Listed below are 9 crystals that contain platinum with their elastic constant C33 and minimum optical phonon frequency, as computed with MACE-MPA-0 in MACE. The mean atomic mass given in the table derives from the formula alone.

```json
[
  {"crystal": "Co2Ni9Pt", "structure": "P4/mmm", "C33 (GPa)": 311.2, "min. optical phonon at Γ (cm⁻¹)": 93, "mean atomic mass (u)": 70.1},
  {"crystal": "FeCo2Ni4Pt", "structure": "P-4m2", "C33 (GPa)": 296.6, "min. optical phonon at Γ (cm⁻¹)": 118, "mean atomic mass (u)": 75.4},
  {"crystal": "Fe2NiPt", "structure": "R3m", "C33 (GPa)": 275.2, "min. optical phonon at Γ (cm⁻¹)": 67, "mean atomic mass (u)": 91.4},
  {"crystal": "NiCuPtMo9", "structure": "P4mm", "C33 (GPa)": 287.5, "min. optical phonon at Γ (cm⁻¹)": 67, "mean atomic mass (u)": 98.4},
  {"crystal": "Mn3Pt3SbP2", "structure": "P-6", "C33 (GPa)": 130.6, "min. optical phonon at Γ (cm⁻¹)": 39, "mean atomic mass (u)": 103.8},
  {"crystal": "Cu2PtRh", "structure": "I-4m2", "C33 (GPa)": 253.1, "min. optical phonon at Γ (cm⁻¹)": 117, "mean atomic mass (u)": 106.3},
  {"crystal": "PtRu7", "structure": "P-6m2", "C33 (GPa)": 578.9, "min. optical phonon at Γ (cm⁻¹)": 59, "mean atomic mass (u)": 112.8},
  {"crystal": "Y2Pt2SbAs", "structure": "R3m", "C33 (GPa)": 163.4, "min. optical phonon at Γ (cm⁻¹)": 51, "mean atomic mass (u)": 127.4},
  {"crystal": "PtPbTeS", "structure": "R3m", "C33 (GPa)": 53.5, "min. optical phonon at Γ (cm⁻¹)": 19, "mean atomic mass (u)": 140.5}
]
```

Of the crystals listed, FeCo2Ni4Pt has the highest minimum optical phonon frequency (118 cm⁻¹) and PtPbTeS the lowest (19 cm⁻¹). The mean atomic mass tends to fall as the minimum optical phonon frequency rises across the table. Although Cu2PtRh has a higher minimum optical phonon frequency than Fe2NiPt (117 cm⁻¹ and 67 cm⁻¹), its mean atomic mass of 106.3 u is higher than the 91.4 u of Fe2NiPt. Another exception concerns PtRu7 and Mn3Pt3SbP2. The minimum optical phonon frequency of PtRu7, 59 cm⁻¹, is higher than that of Mn3Pt3SbP2, 39 cm⁻¹, yet the mean atomic mass of PtRu7, 112.8 u, is higher than that of Mn3Pt3SbP2, 103.8 u. Among the crystals, the 4 that contain nickel average 86 cm⁻¹ in minimum optical phonon frequency, against 57 cm⁻¹ for the remainder.